### The mean nearest-neighbour distance, basal-plane product of resistivity and mean free path and basal-plane Drude plasma energy of crystals of two elements from calculation

The 9 crystals of two elements in the table were treated with WC in SIESTA 5.4.2, and their mean nearest-neighbour distance, basal-plane product of resistivity and mean free path and basal-plane Drude plasma energy are given as calculated. The column of mean atomic mass is fixed by the composition and does not depend on the calculations.

```
crystal	mean nearest-neighbour distance (Å)	basal-plane product of resistivity and mean free path (×10⁻¹⁶ Ω m²)	basal-plane Drude plasma energy (eV)	mean atomic mass (u)
SrSi2 (CdI2 type)	2.6643	28.137	3.563	47.93
CaSi2 (CdI2 type)	2.5992	27.161	3.578	32.08
Na2Li (P-3m1)	3.3728	13.441	5.950	17.64
PdTe2 (CdI2 type)	2.7269	12.055	5.960	120.54
LiAg (I4_1/amd)	2.7584	12.003	6.298	57.41
AuPd (P4/mmm)	2.8196	8.415	6.643	151.69
AlAg (P4/mmm)	2.8361	8.087	8.330	67.43
LiPt (WC type)	2.6305	7.185	8.115	101.01
CuPt (WC type)	2.6594	6.784	7.780	129.31
```

Among these crystals, the basal-plane Drude plasma energy is highest for AlAg (8.330 eV) and lowest for SrSi2 (3.563 eV). Crystals with a higher basal-plane Drude plasma energy tend to have a smaller basal-plane product of resistivity and mean free path. One departure from this trend concerns AlAg and CuPt. Although the basal-plane Drude plasma energy of AlAg is higher (8.330 eV versus 7.780 eV), its basal-plane product of resistivity and mean free path is larger (8.087 ×10⁻¹⁶ Ω m² versus 6.784 ×10⁻¹⁶ Ω m²).